Crystals that contain gold: volume per atom and density of states near the Fermi level

For 15 crystals that contain gold, I computed the volume per atom and density of states near the Fermi level with VASP 6.6.1 at the r2SCAN level, and the results are collected in the following table. The mean atomic mass in the table is not a result of the calculations but follows from the chemical formula.

| crystal | structure | volume per atom (Å³) | DOS within 0.2 eV of the Fermi level (states/eV per atom) | mean atomic mass (u) |
|---|---|---|---|---|
| In2AuSb3 | Imm2 | 33.0 | 0.421 | 132.0 |
| In2AuSn2Sb | R3m | 27.7 | 0.390 | 131.0 |
| La2InAu2Ge | P3m1 | 25.3 | 0.544 | 143.2 |
| In2Au2SnSb | R3m | 24.8 | 0.307 | 144.0 |
| InAgAu2Sn4 | P2/m | 24.5 | 0.416 | 136.4 |
| LaAu2 | Imma | 24.1 | 0.752 | 177.6 |
| InAuSn | P3m1 | 24.1 | 0.421 | 143.5 |
| Au3BiS4 | C2/m | 21.7 | 0.162 | 116.0 |
| Au2PdSn | P-6m2 | 20.8 | 0.435 | 154.8 |
| InAu4Sn | R3 | 20.1 | 0.300 | 170.2 |
| AgAu2Sn | P4/mmm | 19.4 | 0.269 | 155.1 |
| AuGe4 | Ccce | 19.0 | 0.372 | 97.5 |
| InAg2AuPd | R3m | 17.9 | 0.297 | 126.8 |
| InCu2AgAu2 | I4mm | 17.4 | 0.318 | 124.0 |
| Ni2AuSn | F-43m | 14.8 | 0.584 | 108.3 |

LaAu2 has the highest density of states near the Fermi level in the table, at 0.752 states/eV per atom, while Au3BiS4 has the lowest, at 0.162 states/eV per atom. Sorting the crystals by density of states near the Fermi level does not bring their volumes per atom into any recognizable pattern. A similar density of states near the Fermi level need not mean a similar volume per atom. In2AuSb3 and InAgAu2Sn4 have densities of states near the Fermi level of 0.421 states/eV per atom and 0.416 states/eV per atom, but volumes per atom of 33.0 Å³ and 24.5 Å³.